### Calculated values of volume per atom, lattice parameter b and band gap for crystals of space group Cmc2_1 that contain phosphorus

This table gives the volume per atom, lattice parameter b and band gap of 6 crystals of space group Cmc2_1 that contain phosphorus. All values were calculated with PBE using the unnamed code.

\begin{tabular}{lrrr}
\hline
crystal & volume per atom (Å³) & b (Å) & band gap (eV) \\
\hline
In3SbAsP & 25.6 & 5.8252 & 0.00 \\
Al3As2P & 22.6 & 6.9090 & 1.82 \\
AlB2P3 & 14.4 & 5.9530 & 1.11 \\
Ga3PN2 & 14.3 & 5.9334 & 1.61 \\
B3P2N & 9.6 & 5.1779 & 1.70 \\
B3PN2 & 7.7 & 4.8116 & 3.06 \\
\hline
\end{tabular}

Of the crystals in the table, Al3As2P has the largest lattice parameter b (6.9090 Å) and B3PN2 the smallest (4.8116 Å). As a rule, though with some exceptions, I find a larger volume per atom for crystals whose lattice parameter b is larger. This does not hold for AlB2P3 and In3SbAsP. Although the lattice parameter b of AlB2P3 is larger (5.9530 Å compared with 5.8252 Å), its volume per atom of 14.4 Å³ is smaller than the 25.6 Å³ of In3SbAsP. The 3 crystals that contain nitrogen have a mean lattice parameter b of 5.3076 Å, compared with 6.2291 Å for the others. As is usual for PBE, the volumes are likely slightly too large and the densities correspondingly slightly too low.